Calculations with SevenNet-l3i5 in SevenNet were performed for 10 crystals of space group P3m1, and the resulting Debye temperature and longitudinal speed of sound are collected in the table below. Unlike the other columns, the mean atomic mass was not calculated but derived from the formula.

```
crystal      elastic Debye temperature (K)  mean atomic mass (u)  longitudinal speed of sound (km/s)
FeNiPt                                 294                 103.2                                 4.5
Cd4SeS3                                199                  78.1                                 3.9
MgSnAs2                                201                  73.2                                 3.9
Ti3Ta3Al2C4                            456                  65.7                                 6.0
Ti2NbAs2C                              398                  58.4                                 5.8
Al7Co4Rh3                              377                  52.4                                 5.8
MgSnP2                                 287                  51.2                                 4.9
MgSnN2                                 443                  42.8                                 6.0
ZnCuO2                                 242                  40.2                                 4.8
Si7GeC8                                891                  22.8                                10.3
```

Crystals with a higher Debye temperature mostly have a higher longitudinal speed of sound as well. An exception is found in FeNiPt and MgSnP2: FeNiPt has the higher Debye temperature of the two (294 K against 287 K), yet its longitudinal speed of sound is lower than that of MgSnP2 (4.5 km/s against 4.9 km/s).